Young's modulus, elastic constant C33, elastic constant C44 and bulk modulus of crystals of space group R3m

Calculated with PET-OMAD-S in UPET, the Young's modulus, elastic constant C33, elastic constant C44 and bulk modulus of 9 crystals of space group R3m are listed here.

```
crystal,Young's modulus (GPa),C33 (GPa),C44 (GPa),bulk modulus (GPa)
Sc3GaIn3N7,280,369.42,102.60,189.8
Ga5Sb4P,70,104.28,24.26,52.2
ZnCd4Te5,41,72.28,13.29,41.0
TaNb2WC4,370,443.79,182.69,299.9
SiSn9,48,74.61,16.07,42.1
CdHg4S5,38,88.83,12.00,59.4
GaInSb2N4,32,81.91,48.67,91.1
SnPbTeS,58,59.48,41.00,46.3
Al2Cu4Pt,156,233.41,60.95,138.7
```

Elastic constant C44 and bulk modulus tend to rise together in this table. An exception is SiSn9. Its elastic constant C44, 16.07 GPa, is higher than that of CdHg4S5, 12.00 GPa, but its bulk modulus, 42.1 GPa, is lower than the 59.4 GPa of CdHg4S5. TaNb2WC4 has the highest elastic constant C44 in the table, 182.69 GPa. The lowest belongs to CdHg4S5, with 12.00 GPa.